What follows are calculated change in volume per atom, maximum gap near the Fermi level and distance to the site's neighbours for 10 point defects in crystals that contain phosphorus. I did the calculations in the unnamed plane-wave code at the r2SCAN level.

\begin{tabular}{lrrrrr}
\hline
crystal & crystal structure & defect & change in volume (\%) & max. gap near the Fermi level (eV) & mean distance to neighbours (Å) \\
\hline
InP & wurtzite & Ir-doped, cell of 36 atoms & -1.631 & 0.4 & 2.29 \\
In4CdP4S & R3m & Al-doped, cell of 40 atoms & -1.186 & 1.0 & 2.41 \\
MgSnAsP & I2\_12\_12\_1 & S-doped, cell of 32 atoms & -0.219 & 1.0 & 2.59 \\
AlInAsP & R3m & S-doped, +3\% biaxial strain in the (0001) plane, cell of 28 atoms & 0.134 & 1.0 & 2.62 \\
Ga7SbAs3P3 & Imm2 & S-doped, cell of 28 atoms & 0.176 & 0.8 & 2.46 \\
Al4As3P & Amm2 & Sn-doped, cell of 64 atoms & 0.613 & 1.7 & 2.60 \\
Ga2AsP & Cm & 11.1\% Se, −0.75\% biaxial strain in the (11-20) plane & 0.689 & 1.5 & 2.53 \\
Al4SbP3 & Cm & Ge-doped, cell of 32 atoms & 0.756 & 0.9 & 2.43 \\
AlIn5As2P4 & Cm & Pb-doped, cell of 36 atoms & 1.266 & 0.3 & 2.73 \\
Zn2PN3 & Cmc2\_1 & 25\% Sb & 5.782 & 2.2 & 1.96 \\
\hline
\end{tabular}

Maximum gap near the Fermi level and change in volume per atom don't seem to be connected here in any obvious way.